For 9 crystals of space group Fd-3m, the table gives the lattice parameter a, density and minimum direct gap as calculated with LAK in VASP. Unlike the other columns, the mean atomic mass is taken from the formula.

```
crystal     a (Å)  mean atomic mass (u)  density (g/cm³)  minimum direct gap (eV)
TaTlO3    10.7673                  86.7              9.2                     1.54
Sn2Bi2O7  10.7010                  69.8              8.3                     3.66
Sn3N4      9.0860                  58.9              7.3                     1.14
Ge3N4      8.3028                  39.1              6.4                     2.76
NaTaO3    10.4592                  50.4              5.8                     3.40
PbS2      10.9536                  90.4              5.5                     0.61
SnS2      10.5031                  60.9              4.2                     1.90
Si3N4      7.7405                  20.0              4.0                     4.45
ZrS2      10.5594                  51.8              3.5                     1.05
```

On the whole, the mean atomic mass is higher where the lattice parameter a is larger. Not all crystals follow this. NaTaO3 has a larger lattice parameter a than Sn3N4 (10.4592 Å against 9.0860 Å) but a lower mean atomic mass (50.4 u against 58.9 u). PbS2 tops the table in lattice parameter a with 10.9536 Å, while Si3N4 is at the bottom with 7.7405 Å. The lattice parameter a averages 8.3764 Å among the 3 crystals that contain nitrogen and 10.6573 Å among the rest. Down the group, the lattice parameter a rises step by step: Si3N4 7.7405 Å, Ge3N4 8.3028 Å, Sn3N4 9.0860 Å.